Calculated density, formation energy and lattice parameter a of crystals of space group F-43m that contain oxygen

Calculations with PBEsol in VASP provided the density, formation energy and lattice parameter a for the 9 crystals of space group F-43m that contain oxygen in the following table.

\begin{tabular}{lrrr}
\hline
crystal & density (g/cm³) & formation energy (eV/atom) & a (Å) \\
\hline
MnGa4FeO8 & 5.772 & -1.73 & 8.414 \\
BaLaAgTeO6 & 7.031 & -1.90 & 8.311 \\
MgZnO2 & 4.260 & -2.09 & 9.122 \\
BaNaSnBiO6 & 6.834 & -1.70 & 8.280 \\
MgTi4CdO8 & 4.809 & -2.68 & 8.573 \\
CaAlPbBiO6 & 7.750 & -1.88 & 7.918 \\
BaSrZrSnO6 & 6.261 & -2.87 & 8.258 \\
BaHfMnWO6 & 8.719 & -1.91 & 7.914 \\
InFe4AgO8 & 5.940 & -1.07 & 8.626 \\
\hline
\end{tabular}

- Among these crystals, the largest lattice parameter a belongs to MgZnO2, at 9.122 Å, and the smallest to BaHfMnWO6, at 7.914 Å.
- There is a tendency for the lattice parameter a to be smaller where the density is higher.
- This does not hold for BaLaAgTeO6 and BaSrZrSnO6. The density of BaLaAgTeO6 is higher (7.031 g/cm³ against 6.261 g/cm³), while its lattice parameter a is larger (8.311 Å against 8.258 Å).
- The 4 crystals that contain barium have a mean lattice parameter a of 8.191 Å, while the others average 8.531 Å.